**Crystals that contain oxygen and their mean nearest-neighbour distance, longitudinal speed of sound, transverse speed of sound and Poisson's ratio**

The table below lists mean nearest-neighbour distance, longitudinal speed of sound, transverse speed of sound and Poisson's ratio for 12 crystals that contain oxygen. All values are calculated, using MACE-MPA-0+D3(BJ) in MACE.

| crystal | mean nearest-neighbour distance (Å) | longitudinal speed of sound (km/s) | transverse speed of sound (km/s) | Poisson's ratio |
|---|---|---|---|---|
| TaNbB2O8 (I-4m2) | 1.57 | 8.242 | 4.652 | 0.266 |
| Mg4ZrSnO8 (P2/m) | 2.04 | 7.431 | 4.202 | 0.265 |
| Sc2ZnO4 (spinel) | 2.06 | 7.826 | 4.074 | 0.314 |
| Y6TaNbO14 (C2/m) | 2.10 | 6.974 | 3.908 | 0.271 |
| Li2HfTeO6 (R3) | 1.96 | 6.228 | 3.761 | 0.213 |
| ScGa2InO6 (P-3m1) | 1.99 | 6.925 | 3.642 | 0.309 |
| BaSnO3 (cubic perovskite) | 2.25 | 6.050 | 3.530 | 0.242 |
| Y3GaO6 (R3) | 2.10 | 6.431 | 3.247 | 0.329 |
| TiGeN2O (Cc) | 1.81 | 4.712 | 2.944 | 0.180 |
| La2ZnO4 (I4/mmm) | 2.14 | 5.659 | 2.924 | 0.318 |
| HfTiPb2O6 (Amm2) | 2.06 | 4.634 | 2.349 | 0.327 |
| Pb2CO6 (C2) | 1.75 | 3.733 | 1.807 | 0.347 |

BaSnO3 has the largest mean nearest-neighbour distance, at 2.25 Å. TaNbB2O8 has the smallest, at 1.57 Å. I looked for a relation between mean nearest-neighbour distance and Poisson's ratio. In this table there isn't a clear one.